The 15 point defects in crystals that contain aluminium in the table are listed with their maximum shift of a host atom and outward shift of the neighbours. These were obtained from calculations with PBE in GPAW 26.7.0.

```
crystal,crystal structure,defect,max. shift of a host atom (Å),mean outward shift of neighbours (Å)
AlGa2Sb3,P3m1,"Al vacancy, cell of 23 atoms",0.36,-0.274
LaAlSi,I4_1md,"La vacancy, cell of 29 atoms",0.37,-0.114
GaAlAs2,Cm,"Al vacancy (site 2 of 3), cell of 23 atoms",0.20,-0.114
AlB4P5,Cm,"B vacancy (site 2 of 4), cell of 29 atoms",0.53,-0.095
Al3Cu,P4/mmm,"Al vacancy (next to 8 Al and 4 Cu), cell of 31 atoms",0.11,-0.042
Al10WMo,P312,"Al vacancy (site 2 of 5), cell of 35 atoms",0.14,-0.040
TiAl,P4/mmm,"Ti-on-Al antisite, cell of 32 atoms",0.03,-0.016
V3Al,Pm-3n,"Al vacancy, cell of 31 atoms",0.03,-0.005
Al3Ga3SbAs5,P3m1,"Ga-on-Al antisite (site 1 of 3), cell of 36 atoms",0.02,0.013
Al2In2Te3Se3,–,"Te-on-Se antisite (next to 1 Al and 2 In), sheet, cell of 20 atoms",0.18,0.072
AlAs,zinc blende,"Al-on-As antisite, cell of 54 atoms",0.09,0.085
AlGa2As3,Cm,"As-on-Al antisite (site 2 of 2), cell of 24 atoms",0.15,0.112
AlInAs2,P-4m2,"As-on-Al antisite, +2% biaxial strain in the (001) plane, cell of 32 atoms",0.13,0.130
Al4AsP3,R3m,"Al-on-P antisite (site 2 of 3), cell of 32 atoms",0.20,0.153
Al3B3AsP5,Pmm2,"P vacancy (site 2 of 3), cell of 23 atoms",0.45,0.447
```

Between the outward shift of the neighbours and the maximum shift of a host atom there is no clear relation in this data. In the table, the P vacancy in Al3B3AsP5 has the largest outward shift of the neighbours, at 0.447 Å, and the Al vacancy in AlGa2Sb3 has the smallest outward shift of the neighbours, at -0.274 Å.